Mean nearest-neighbour distance, phonon-limited resistivity at 300 K, shear modulus and Debye temperature of crystals that contain iridium

Here we look at 6 crystals that contain iridium. For each one, the mean nearest-neighbour distance, phonon-limited resistivity at 300 K, shear modulus and Debye temperature were computed with r2SCAN, using the unnamed plane-wave code, and the results are collected in the table.

| crystal | mean nearest-neighbour distance (Å) | resistivity from phonons at 300 K (μΩ cm) | shear modulus (GPa) | elastic Debye temperature (K) |
|---|---|---|---|---|
| ScIrSi3 (I4mm) | 2.4403 | 36.0 | 45.6 | 348 |
| AlIr (CsCl type) | 2.5918 | 3.3 | 109.2 | 398 |
| Ir2Sb (antifluorite) | 2.6068 | 4.5 | 71.0 | 273 |
| Nb3Ir (Pm-3n) | 2.6513 | 30.0 | 110.1 | 400 |
| TiAlIrW (F-43m) | 2.6750 | 36.1 | 83.8 | 350 |
| ZrIr3 (Cu3Au type) | 2.7964 | 9.3 | 165.3 | 403 |

Of all the crystals listed, ZrIr3 has the largest mean nearest-neighbour distance and ScIrSi3 the smallest mean nearest-neighbour distance, with 2.7964 Å and 2.4403 Å. There is a tendency here, though not a strict law. A higher shear modulus generally goes with a larger mean nearest-neighbour distance. The trend breaks for AlIr and Ir2Sb: AlIr has a higher shear modulus (109.2 GPa, against 71.0 GPa for Ir2Sb), but the mean nearest-neighbour distance of AlIr is smaller, at 2.5918 Å against 2.6068 Å.